Calculations with PBEsol+D3(BJ), carried out in GPAW, provide the minimum direct gaps of the 8 crystals that contain germanium listed below. All crystal structures had been relaxed with HSE06 before the present calculations were made. The mean atomic mass is included for reference. It is determined by the formula, not by the calculations.

| crystal | structure | mean atomic mass (u) | minimum direct gap (eV) |
|---|---|---|---|
| GePb3O4 | I4mm | 94.78 | 1.871 |
| In2Ge2O7 | C2/m | 44.26 | 2.066 |
| GeTe2 | P4_12_12 | 109.28 | 1.036 |
| GeSe2 | P4_12_12 | 76.86 | 1.461 |
| GeO2 | P4_12_12 | 34.88 | 3.595 |
| Zn2Cu4SiGeS8 | C2 | 46.38 | 0.915 |
| BaGeF6 | R-3m | 40.49 | 5.943 |
| GeS2 | P4_12_12 | 45.58 | 2.180 |

Of the crystals in the table, BaGeF6 has the largest minimum direct gap, at 5.943 eV, and Zn2Cu4SiGeS8 has the smallest, at 0.915 eV. As a rule, though not without exceptions, the crystals with the larger minimum direct gap are those with the lower mean atomic mass. This does not hold for GePb3O4 and Zn2Cu4SiGeS8. The minimum direct gap is 1.871 eV for GePb3O4 and 0.915 eV for Zn2Cu4SiGeS8, whereas the mean atomic mass is 94.78 u for GePb3O4 and 46.38 u for Zn2Cu4SiGeS8, so that the mean atomic mass of GePb3O4 is higher. Where only one element changes, moving down a group of the periodic table, the minimum direct gap falls at each step: GeO2 3.595 eV, GeS2 2.180 eV, GeSe2 1.461 eV, GeTe2 1.036 eV.